This table holds calculated lattice parameter a and band gap for 7 crystals of space group R-3m that contain bismuth. The calculations used vdW-DF-C09 and were run in SIESTA. Unlike the other columns, the mean atomic mass follows from the formula alone and needs no calculation.

| crystal | a (Å) | mean atomic mass (u) | band gap (eV) |
|---|---|---|---|
| Bi2Sb2S3 | 4.16 | 108 | 0.00 |
| Bi2Se3 | 4.17 | 131 | 0.19 |
| NaBiSe2 | 4.19 | 97 | 1.20 |
| Bi2Sb2Se3 | 4.24 | 128 | 0.00 |
| CsBiSe2 | 4.31 | 125 | 1.12 |
| GeBi2Te4 | 4.35 | 143 | 0.51 |
| Bi | 4.54 | 209 | 0.00 |

At the top of the lattice parameter a range is Bi with 4.54 Å, and at the bottom is Bi2Sb2S3 with 4.16 Å. The lattice parameter a and the mean atomic mass tend to move together in this set: crystals with a larger lattice parameter a usually have a higher mean atomic mass. The tendency does not hold for CsBiSe2 and Bi2Se3. With 4.31 Å against 4.17 Å, CsBiSe2 has the larger lattice parameter a, but its mean atomic mass, 125 u, is lower than that of Bi2Se3, 131 u. The mean lattice parameter a is 4.23 Å for the 4 crystals that contain selenium and 4.35 Å for all other crystals in the table.